Using VASP with optB88-vdW, we calculated the mean nearest-neighbour distance, density and maximum atomic spin moment of 9 crystals of two elements. Here are the numbers.

```
crystal             mean nearest-neighbour distance (Å)  density (g/cm³)  max. spin moment of an atom (μB)
MnAs (Pnma)                                      2.3585             7.50                               1.9
FeGe (P2_13)                                     2.3758             8.27                               1.1
Ni2H (R-3m)                                      1.8317             8.28                               0.2
LaNi5 (P6/mmm)                                   2.5244             8.38                               0.3
MnNi (Amm2)                                      2.4904             8.41                               2.3
ZnNi3 (Cu3Au type)                               2.5269             8.79                               0.4
FeCo3 (Cu3Au type)                               2.4942             8.80                               2.5
FeRh (CsCl type)                                 2.5981             9.76                               3.1
FeIr3 (Cu3Au type)                               2.7105            18.65                               2.7
```

The maximum atomic spin moment is largest for FeRh (3.1 μB) and smallest for Ni2H (0.2 μB). Crystals with a larger maximum atomic spin moment tend to have a higher density as well, though not in every case. One exception is MnAs compared with LaNi5: MnAs has the larger maximum atomic spin moment of the two (1.9 μB against 0.3 μB), yet its density is lower (7.50 g/cm³ against 8.38 g/cm³). If we take only the 4 crystals that contain nickel, the mean maximum atomic spin moment is 0.8 μB. For the rest it is 2.3 μB.